We calculate the substitution energy and maximum gap near the Fermi level of 13 gallium-doped crystals with PBEsol, using Quantum ESPRESSO 7.5, and collect the results in the table below.

| crystal | crystal structure | defect | substitution energy (eV) | max. gap near the Fermi level (eV) |
|---|---|---|---|---|
| BeO | P4_2/mnm | Ga-doped, cell of 32 atoms | 6.090 | 4.604 |
| Si3N4 | P6_3/m | Ga-doped, cell of 28 atoms | 3.591 | 4.141 |
| SiGe2SnO8 | C2 | Ga-doped, cell of 24 atoms | 2.165 | 2.356 |
| HfSiO4 | Cmmm | Ga-doped, cell of 24 atoms | 3.305 | 2.204 |
| HfSiSn2O8 | Cmm2 | Ga-doped, cell of 48 atoms | 1.193 | 2.156 |
| Mg2SiSnN4 | I-4 | Ga-doped, cell of 32 atoms | 2.038 | 1.845 |
| MgZnO2 | Cm | Ga-doped, −1.5% biaxial strain in the (10-10) plane, cell of 36 atoms | −0.038 | 1.548 |
| AlInP2 | P-4m2 | Ga-doped, cell of 32 atoms | 0.397 | 1.500 |
| GeSe2 | Fdd2 | Ga-doped, cell of 36 atoms | 0.203 | 1.257 |
| PbTiO3 | P4mm | Ga-doped, cell of 30 atoms | 0.936 | 1.124 |
| SiGe | Cm | Ga-doped, cell of 32 atoms | 0.336 | 0.392 |
| ZnCu2GeS4 | I-4 | Ga-doped, cell of 32 atoms | 0.949 | 0.345 |
| HfSnS4 | Imma | Ga-doped, cell of 24 atoms | 0.580 | 0.327 |

Ga-doped BeO shows the highest substitution energy in the table, at 6.090 eV, while Ga-doped MgZnO2 has the lowest, at −0.038 eV. In most cases, a higher substitution energy goes together with a larger maximum gap near the Fermi level.

The tendency does not hold for Ga-doped ZnCu2GeS4 and Ga-doped MgZnO2. With 0.949 eV against −0.038 eV, Ga-doped ZnCu2GeS4 has the higher substitution energy, yet its maximum gap near the Fermi level (0.345 eV) is smaller than that of Ga-doped MgZnO2 (1.548 eV). The tendency also fails for Ga-doped HfSnS4 and Ga-doped GeSe2. Ga-doped HfSnS4 reaches a higher substitution energy than Ga-doped GeSe2, 0.580 eV against 0.203 eV, and still ends up with a smaller maximum gap near the Fermi level: 0.327 eV compared with 1.257 eV.